# Crystals that contain tin and their calculated Young's modulus and mean nearest-neighbour distance

The table lists the Young's modulus and mean nearest-neighbour distance of 8 crystals that contain tin. All values were calculated with PET-OMat-S in UPET.

```
crystal,Young's modulus (GPa),mean nearest-neighbour distance (Å)
Si5Sn3 (P-43m),94.16,2.492
Fe6Si3Ge2Sn (P3m1),192.55,2.418
InAgSn (Cm),18.11,3.100
GeSnTeSe (P1),38.20,2.756
Si4GeSn (P3m1),111.61,2.406
Fe2GeSn (P-6m2),142.61,2.527
GeSnPb6C4 (C2),69.28,2.445
Si3GeSn2C4 (P3m1),205.02,2.032
```

Where the mean nearest-neighbour distance is larger, the Young's modulus is usually lower. Fe2GeSn and GeSnPb6C4 go against this tendency. The mean nearest-neighbour distance of Fe2GeSn is larger, at 2.527 Å against 2.445 Å. Yet its Young's modulus is higher, at 142.61 GPa against 69.28 GPa. Not every crystal here has necessarily been made. The calculations cannot tell us which ones can be. Some exist only on paper.